The following 9 crystals that contain arsenic are shown with density, mean nearest-neighbour distance and formation energy. The calculations used PET-OMat-S and were run in UPET.

```
crystal,density (g/cm³),mean nearest-neighbour distance (Å),formation energy (eV/atom)
AlIn4B3Sb4As4 (Imm2),5.4,2.3692,0.190
BiAs (R3m),8.2,2.8524,0.000
Mg3Cd3As4 (P-43m),4.6,2.7229,-0.201
GaIn3As4 (Cm),5.3,2.5866,-0.247
MgGeAs2 (Pna2_1),4.0,2.5015,-0.260
Na4Cr4As3P (Pmm2),4.0,2.6392,-0.273
Ga4As3P (Amm2),4.8,2.4410,-0.347
B4AsN3 (P3m1),4.4,1.6288,-0.369
BaCaMg4As4 (P2/m),3.7,2.7856,-0.921
```

The density and the formation energy tend to go together. A higher density usually comes with a higher formation energy. Ga4As3P and MgGeAs2 go against this. The density of Ga4As3P is higher, 4.8 g/cm³ against 4.0 g/cm³. Yet its formation energy is lower, −0.347 eV/atom against −0.260 eV/atom. The table can be split by whether the crystals contain magnesium. The 3 that do have a mean density of 4.1 g/cm³. The others have a mean of 5.3 g/cm³. The density ranges from 3.7 g/cm³ for BaCaMg4As4 to 8.2 g/cm³ for BiAs.